# Basal-plane product of resistivity and mean free path and minimum optical phonon frequency computed for a set of crystals that contain germanium

We calculated the basal-plane product of resistivity and mean free path and minimum optical phonon frequency of 8 crystals that contain germanium with PBEsol. The runs were done in the unnamed plane-wave code. The table below collects the results.

```
crystal,basal-plane product of resistivity and mean free path (×10⁻¹⁶ Ω m²),min. optical phonon at Γ (cm⁻¹)
TiWGe (I4mm),20.47,175.5
PdSiGe (P4/nmm),7.92,-166.3
TiVGe (P4/nmm),11.69,124.8
TiGe3 (I4/mmm),9.09,47.7
Sc2GeS (R-3m),22.22,189.6
ZrWGe2 (P-6m2),9.85,132.4
V2GeC (R3m),9.79,146.8
Ti2Mo2SiGe (P4mm),9.44,121.1
```

Among these crystals, the minimum optical phonon frequency is highest for Sc2GeS (189.6 cm⁻¹). It is lowest for PdSiGe (-166.3 cm⁻¹). A higher minimum optical phonon frequency usually goes with a larger basal-plane product of resistivity and mean free path in this set. V2GeC and TiVGe form an exception. V2GeC leads in minimum optical phonon frequency, with 146.8 cm⁻¹ against 124.8 cm⁻¹. Its basal-plane product of resistivity and mean free path is smaller nonetheless, with 9.79 ×10⁻¹⁶ Ω m² against 11.69 ×10⁻¹⁶ Ω m².

We report imaginary phonon frequencies as negative numbers in the table. Any such entry marks the structure as unstable in its present form.